Bulk moduli across crystals with the cubic perovskite structure

Here are 7 crystals with the cubic perovskite structure with their bulk moduli. The values come from RPBE calculations run in the unnamed code. The mean atomic mass column comes straight from the formula, not from the calculations.

```json
[
  {"crystal": "PbTiO3", "mean atomic mass (u)": 61, "bulk modulus (GPa)": 159},
  {"crystal": "CsPbBr3", "mean atomic mass (u)": 116, "bulk modulus (GPa)": 16},
  {"crystal": "CsPbF3", "mean atomic mass (u)": 79, "bulk modulus (GPa)": 32},
  {"crystal": "SrVO3", "mean atomic mass (u)": 37, "bulk modulus (GPa)": 166},
  {"crystal": "KMgF3", "mean atomic mass (u)": 24, "bulk modulus (GPa)": 57},
  {"crystal": "LaAlO3", "mean atomic mass (u)": 43, "bulk modulus (GPa)": 179},
  {"crystal": "CsPbI3", "mean atomic mass (u)": 144, "bulk modulus (GPa)": 12}
]
```

- The bulk modulus and the mean atomic mass tend to move in opposite directions here. Where the bulk modulus is higher, the mean atomic mass is usually lower.
- A case that breaks the pattern is LaAlO3. Its bulk modulus is higher than that of KMgF3 (179 GPa vs. 57 GPa), and still its mean atomic mass is higher, 43 u against 24 u for KMgF3.
- At the top end for bulk modulus is LaAlO3 with 179 GPa. At the bottom is CsPbI3 with 12 GPa.